Using Quantum ESPRESSO 7.5 with PBE+D3, densities of states near the Fermi level were computed for 7 crystals of four elements, and these values make up the table below. The crystal structures used here had previously been relaxed with PBE. Mean atomic masses need no calculation of this kind, since they follow from the formula. Calculations of this kind do not show whether all of these crystals can be made, and some of them exist only on paper.

\begin{tabular}{lrrr}
\hline
crystal & structure & DOS within 0.2 eV of the Fermi level (states/eV per atom) & mean atomic mass (u) \\
\hline
Al2In3BiAs4 & R3m & 0.095 & 90.71 \\
Si3GeSnC3 & P3m1 & 0.145 & 38.95 \\
Al2In2S3O3 & R3 & 0.156 & 42.78 \\
MgIn2SbP & P6\_3mc & 0.217 & 81.34 \\
MgCuPCl & Pmm2 & 0.257 & 38.57 \\
MgCd2Ag4Sn & R-3m & 0.271 & 99.91 \\
SrZnAlSi2 & P3m1 & 0.373 & 47.23 \\
\hline
\end{tabular}

The density of states near the Fermi level ranges from 0.095 states/eV per atom for Al2In3BiAs4 up to 0.373 states/eV per atom for SrZnAlSi2. Within this table, mean atomic mass and density of states near the Fermi level show no clear relation.